# Band gaps of crystals that contain phosphorus

The 8 crystals that contain phosphorus in the table are listed with their band gaps. These were obtained from calculations with LDA in VASP. The geometries come from an earlier relaxation with r2SCAN. The mean atomic mass is not a calculated result. It follows from the formula.

<table>
<tr><th>crystal</th><th>mean atomic mass (u)</th><th>band gap (eV)</th></tr>
<tr><td>In7As6P (R3m)</td><td>91.73</td><td>0.00</td></tr>
<tr><td>RuPSe (P2_1/c)</td><td>70.34</td><td>0.24</td></tr>
<tr><td>Ga7As6P (R3m)</td><td>69.18</td><td>0.42</td></tr>
<tr><td>MoAsP (Cmc2_1)</td><td>67.28</td><td>0.00</td></tr>
<tr><td>Sr3Si2P4 (C2/c)</td><td>49.21</td><td>0.88</td></tr>
<tr><td>Al7As6P (R3m)</td><td>47.81</td><td>1.30</td></tr>
<tr><td>K4ZnAsP (R3m)</td><td>46.81</td><td>0.71</td></tr>
<tr><td>AlGa4P5 (R3m)</td><td>46.07</td><td>1.44</td></tr>
</table>

Series with one element going down a group: Al7As6P 1.30 eV, Ga7As6P 0.42 eV, In7As6P 0.00 eV. The band gap falls throughout. A larger band gap generally goes with a lower mean atomic mass. Compare RuPSe with MoAsP: the band gap is 0.24 eV and 0.00 eV, so RuPSe has the larger band gap. The mean atomic mass of RuPSe (70.34 u) is nevertheless higher than that of MoAsP (67.28 u). The band gaps obtained with LDA usually fall short of measured band gaps.